# Crystals of space group P4/mmm that contain hydrogen: lattice parameter a and minimum direct gap

This table gives 8 crystals of space group P4/mmm that contain hydrogen with their lattice parameter a and minimum direct gap, calculated in VASP with r2SCAN. The mean atomic mass is fixed by the formula and is not a result of the runs.

<table>
<tr><th>crystal</th><th>a (Å)</th><th>mean atomic mass (u)</th><th>minimum direct gap (eV)</th></tr>
<tr><td>Na4H3F</td><td>3.34</td><td>14</td><td>5.383</td></tr>
<tr><td>AlH2F</td><td>3.36</td><td>12</td><td>4.534</td></tr>
<tr><td>RbKH2</td><td>4.13</td><td>32</td><td>3.253</td></tr>
<tr><td>ScH2F</td><td>3.88</td><td>16</td><td>2.675</td></tr>
<tr><td>RbNaH2</td><td>3.93</td><td>28</td><td>2.514</td></tr>
<tr><td>CsRbH2</td><td>4.39</td><td>55</td><td>2.494</td></tr>
<tr><td>RbLiH2</td><td>3.82</td><td>24</td><td>2.450</td></tr>
<tr><td>TaHO2</td><td>3.86</td><td>53</td><td>1.935</td></tr>
</table>

Lattice parameter a tends to be larger where mean atomic mass is higher. One exception: the mean atomic mass of TaHO2 is higher than that of RbNaH2, 53 u against 28 u, yet its lattice parameter a, 3.86 Å, is smaller than 3.93 Å. For the 3 crystals that contain fluorine, mean lattice parameter a is 3.53 Å. For all others it is 4.03 Å. Lattice parameter a is largest for CsRbH2 (4.39 Å) and smallest for Na4H3F (3.34 Å). Down the group, lattice parameter a rises at each step: RbLiH2 3.82 Å, RbNaH2 3.93 Å, RbKH2 4.13 Å.